Calculated band gap, lattice parameter a and lattice parameter b of crystals of space group Ibam

The table below lists the band gap, lattice parameter a and lattice parameter b of 7 crystals of space group Ibam, as calculated with vdW-DF-cx in SIESTA 5.4.2.

```
crystal  band gap (eV)  a (Å)  b (Å)
Ba2Br2O           3.46   7.14  13.12
Ba2Cl2O           3.72   7.13  12.39
GeSe2             0.52   6.09   9.23
Ba2I2O            3.35   7.40  13.97
SiSe2             1.60   6.01   9.41
SnSe2             0.83   6.10   9.45
GeSe              0.00   8.70  11.58
```

- The largest lattice parameter b in the table belongs to Ba2I2O, at 13.97 Å, and the smallest to GeSe2, at 9.23 Å.
- There is a tendency for lattice parameter a and lattice parameter b to go together: a larger lattice parameter a generally comes with a larger lattice parameter b.
- Not every pair fits, however. For GeSe and Ba2Br2O the lattice parameter a is 8.70 Å and 7.14 Å, and the lattice parameter b is 11.58 Å and 13.12 Å, so the larger lattice parameter a here goes with the smaller lattice parameter b.
- In the series Ba2Cl2O 12.39 Å, Ba2Br2O 13.12 Å, Ba2I2O 13.97 Å, only one element changes, moving down its group, and the lattice parameter b rises at each step.
- If we separate the 4 crystals that contain selenium from the rest, we find a mean lattice parameter b of 9.92 Å for them and of 13.16 Å for the others.